**Poisson's ratio, shear modulus, refractive index and density of crystals of four elements**

The table below lists the Poisson's ratio, shear modulus, refractive index and density of 20 crystals of four elements, calculated with PBEsol in VASP.

| crystal | structure | Poisson's ratio | shear modulus (GPa) | long-wavelength refractive index | density (g/cm³) |
|---|---|---|---|---|---|
| Sr3HfTi2O9 | P-3m1 | 0.247 | 109 | 2.36 | 6.1 |
| Sr2HfSnO6 | C2/m | 0.287 | 81 | 2.07 | 7.1 |
| Li2MoGeO6 | R-3 | 0.228 | 108 | 2.49 | 4.9 |
| ScAlBi2O6 | P-6m2 | 0.359 | 49 | 2.38 | 7.1 |
| BaBiAsO6 | P312 | 0.316 | 38 | 2.06 | 6.2 |
| TiSi2SnO8 | Immm | 0.267 | 137 | 2.20 | 5.1 |
| KLiTa2O6 | Fm-3m | 0.257 | 120 | 2.33 | 6.7 |
| Na2MgSeS | I2_12_12_1 | 0.306 | 11 | 1.93 | 2.3 |
| NaTi2BiO6 | P4mm | 0.317 | 34 | 2.42 | 5.8 |
| Ba2BiAsO6 | Fm-3m | 0.293 | 67 | 2.42 | 7.6 |
| Mg3ZnGe2O8 | P-3m1 | 0.326 | 48 | 1.86 | 4.4 |
| Ca2HfGeO6 | Fm-3m | 0.301 | 87 | 2.07 | 6.0 |
| Mg4AsBr4Cl | P-6 | 0.352 | 10 | 1.99 | 3.2 |
| Lu2ScAlO6 | R3 | 0.301 | 82 | 2.09 | 7.5 |
| Cs2TaNbO6 | Pmm2 | 0.303 | 32 | 2.03 | 6.0 |
| HfSiSn2O8 | Cmmm | 0.284 | 111 | 2.10 | 7.1 |
| La2CdSiO6 | R-3 | 0.375 | 44 | 2.21 | 7.0 |
| Al4GaAsP4 | Cm | 0.269 | 46 | 3.00 | 3.0 |
| NaLiSi4N6 | Cm | 0.226 | 117 | 2.07 | 3.1 |
| Al2CuAgS4 | I-4 | 0.349 | 28 | 2.56 | 3.8 |

The shear modulus and the Poisson's ratio mostly moved in opposite directions: where the shear modulus was higher, the Poisson's ratio was usually lower. ScAlBi2O6 and Na2MgSeS went against the tendency. The shear modulus was higher for ScAlBi2O6 (49 GPa) than for Na2MgSeS (11 GPa), while the Poisson's ratio of ScAlBi2O6 (0.359) was higher than that of Na2MgSeS (0.306). The shear modulus was highest for TiSi2SnO8 (137 GPa) and lowest for Mg4AsBr4Cl (10 GPa). For the 3 crystals that contain lithium, the mean shear modulus came to 115 GPa, compared with 60 GPa for the others.